Here we give the formation energy and band gap of 12 crystals that contain chlorine. The values come from PBEsol calculations in CP2K 2026.2.

```
crystal,structure,formation energy (eV/atom),band gap (eV)
CaCl2,Pnnm,-2.4672,5.4
Rb2SnPbCl6,P4/m,-1.5250,1.6
TaPbP2Cl,Ima2,-0.3794,0.0
Rb4PdPtCl8,I4/mmm,-1.4370,1.4
Ta2Au2P3Cl3,Amm2,-0.4342,0.0
SrMgCl4,P4/mmm,-2.0265,3.0
Cs4TaGaCl12,R-3m,-1.7656,1.1
Rb12IBr10Cl,C2/m,-1.8940,3.6
RbAgCl2,P-3m1,-1.1598,2.2
CsRbIn2Cl6,F-43m,-1.4748,1.0
Li3ICl2,I4/mmm,-1.6831,4.4
Cs2SnPbCl6,P4/m,-1.5643,1.5
```

Crystals with a higher formation energy mostly have a smaller band gap. There are exceptions. Cs4TaGaCl12 and RbAgCl2 are a counterexample. With −1.1598 eV/atom against −1.7656 eV/atom, RbAgCl2 has the higher formation energy. But its band gap is larger: 2.2 eV, against 1.1 eV for Cs4TaGaCl12.